Crystals of two elements: Fermi velocity and density of states near the Fermi level

The table below lists 11 crystals of two elements with their Fermi velocity and density of states near the Fermi level, all calculated with LDA in PySCF 2.15.1.

```
crystal	structure	mean Fermi velocity (×10⁵ m/s)	DOS within 0.2 eV of the Fermi level (states/eV per atom)
ErCd	CsCl type	0.5	7.4
TmCd	CsCl type	0.7	5.6
YSc	WC type	2.6	1.9
LuY	WC type	3.1	1.7
LaY	WC type	3.2	1.6
YCd	CsCl type	2.9	1.2
WMo	Cmmm	8.3	0.5
GeSn	NiAs type	10.1	0.5
BaSi2	P6/mmm	5.8	0.5
GeSn	P2/c	10.8	0.4
CdAg	CsCl type	15.2	0.2
```

For the density of states near the Fermi level, the range runs from 0.2 states/eV per atom for CdAg up to 7.4 states/eV per atom for ErCd. As a rule of thumb for this table, the higher the density of states near the Fermi level, the lower the Fermi velocity, although the trend is not strict.

One exception is LuY compared with YCd: LuY has the higher density of states near the Fermi level of the two (1.7 states/eV per atom against 1.2 states/eV per atom), yet its Fermi velocity is higher (3.1 ×10⁵ m/s against 2.9 ×10⁵ m/s). The 4 crystals that contain cadmium have a mean density of states near the Fermi level of 3.6 states/eV per atom, compared with 1.0 states/eV per atom for the others.